## Crystals of two elements: effective electron mass, effective hole mass and band gap

The effective electron mass, effective hole mass and band gap given here for 11 crystals of two elements are computed values. They come from GLLB-SC calculations carried out with GPAW. The geometries used here come from an earlier relaxation with PBE. The mean atomic mass is derived from the formula of each crystal. It is not an output of the calculations.

```json
[
  {"crystal": "Si3N4 (P6_3/m)", "mean atomic mass (u)": 20.0, "electron mass (mₑ)": 0.4, "hole mass (mₑ)": 1.074, "band gap (eV)": 7.1},
  {"crystal": "AlN (P6_3/mmc)", "mean atomic mass (u)": 20.5, "electron mass (mₑ)": 0.3, "hole mass (mₑ)": 0.491, "band gap (eV)": 5.2},
  {"crystal": "Nb2O5 (C2/c)", "mean atomic mass (u)": 38.0, "electron mass (mₑ)": 1.6, "hole mass (mₑ)": 4.173, "band gap (eV)": 4.8},
  {"crystal": "Si3Ge2 (Cm)", "mean atomic mass (u)": 45.9, "electron mass (mₑ)": 0.2, "hole mass (mₑ)": 0.175, "band gap (eV)": 0.9},
  {"crystal": "ZnS (P6_3mc)", "mean atomic mass (u)": 48.7, "electron mass (mₑ)": 0.2, "hole mass (mₑ)": 0.446, "band gap (eV)": 3.5},
  {"crystal": "ZnS (wurtzite)", "mean atomic mass (u)": 48.7, "electron mass (mₑ)": 0.2, "hole mass (mₑ)": 0.447, "band gap (eV)": 3.6},
  {"crystal": "SnO2 (P4_2/mnm)", "mean atomic mass (u)": 50.2, "electron mass (mₑ)": 0.2, "hole mass (mₑ)": 1.692, "band gap (eV)": 2.6},
  {"crystal": "GaP (wurtzite)", "mean atomic mass (u)": 50.3, "electron mass (mₑ)": 0.2, "hole mass (mₑ)": 0.283, "band gap (eV)": 2.1},
  {"crystal": "SnC (wurtzite)", "mean atomic mass (u)": 65.4, "electron mass (mₑ)": 0.1, "hole mass (mₑ)": 0.221, "band gap (eV)": 1.2},
  {"crystal": "CdS (P6_3mc)", "mean atomic mass (u)": 72.2, "electron mass (mₑ)": 0.2, "hole mass (mₑ)": 0.410, "band gap (eV)": 2.3},
  {"crystal": "PbCl2 (rutile)", "mean atomic mass (u)": 92.7, "electron mass (mₑ)": 0.7, "hole mass (mₑ)": 1.260, "band gap (eV)": 5.3}
]
```

The band gap of Si3N4 is the largest in this set, at 7.1 eV. At the other end, Si3Ge2 has a band gap of 0.9 eV. The band gap generally increases with the effective electron mass. This holds for most, though not necessarily all, of the crystals. An example against the trend is Nb2O5. Its effective electron mass of 1.6 mₑ exceeds the 0.4 mₑ of Si3N4. Its band gap of 4.8 eV is nonetheless smaller than that of Si3N4, which is 7.1 eV.